**Table of calculated effective hole mass, effective electron mass, volume per atom and density: crystals that contain caesium**

The table lists the effective hole mass, effective electron mass, volume per atom and density of 6 crystals that contain caesium, calculated with rSCAN in VASP.

| crystal | structure | hole mass (mₑ) | electron mass (mₑ) | volume per atom (Å³) | density (g/cm³) |
|---|---|---|---|---|---|
| CsSnI2Br | P4/mmm | 0.051 | 0.09 | 45.8 | 4.2 |
| CsPbBrCl2 | P4/mmm | 0.197 | 0.23 | 37.9 | 4.3 |
| CsTlCl3 | Fm-3m | 0.616 | 0.31 | 34.7 | 4.2 |
| CsSr2AsI2 | P-6m2 | 0.964 | 0.33 | 41.3 | 4.3 |
| Cs2Na2TeS | P4mm | 1.149 | 0.27 | 35.2 | 3.7 |
| CsO | Immm | 1.697 | 0.57 | 26.2 | 4.7 |

Of all entries, CsO reaches the largest effective electron mass (0.57 mₑ), while CsSnI2Br shows the smallest (0.09 mₑ). A larger effective hole mass tends to go with a larger effective electron mass in this table. The tendency does not hold between Cs2Na2TeS and CsTlCl3: the effective hole mass is 1.149 mₑ for Cs2Na2TeS and 0.616 mₑ for CsTlCl3, but the effective electron mass is 0.27 mₑ for Cs2Na2TeS and 0.31 mₑ for CsTlCl3, so Cs2Na2TeS has the smaller effective electron mass.